This table holds gap between filled and empty levels and maximum atomic spin moment for 8 point defects in crystals that contain hafnium. The values come from PBEsol calculations run in CP2K 2026.2. Before these calculations, the structures were relaxed with PBE.

| crystal | crystal structure | defect | gap between filled and empty levels (eV) | max. spin moment of an atom (μB) |
|---|---|---|---|---|
| HfO2 | P4_2/nmc | La-doped, +0.75% biaxial strain in the (001) plane, cell of 24 atoms | 0.000 | 0.13 |
| ZrHf2TiO8 | Cmm2 | Li interstitial, cell of 25 atoms | 0.000 | 0.51 |
| HfSiO4 | F-43m | Ga-doped, cell of 24 atoms | 0.000 | 0.13 |
| Zr3HfO8 | I-42m | Cu interstitial, cell of 25 atoms | 0.109 | 0.26 |
| HfSnO4 | I4_1/amd | V-doped, cell of 24 atoms | 0.212 | 1.09 |
| ZrHfO4 | C2/m | 16.7% Sb | 0.258 | 0.48 |
| Li8HfO6 | R-3 | 16.7% N | 0.374 | 0.87 |
| HfGeO4 | I4_1/a | V-doped, cell of 24 atoms | 0.488 | 1.14 |

There is a tendency for the maximum atomic spin moment to be larger in crystals whose gap between filled and empty levels is larger. Compare the Cu interstitial in Zr3HfO8 with the Li interstitial in ZrHf2TiO8. With 0.109 eV, the Cu interstitial in Zr3HfO8 has a larger gap between filled and empty levels than the Li interstitial in ZrHf2TiO8 (0.000 eV), and still its maximum atomic spin moment of 0.26 μB is smaller than that of the Li interstitial in ZrHf2TiO8, which is 0.51 μB.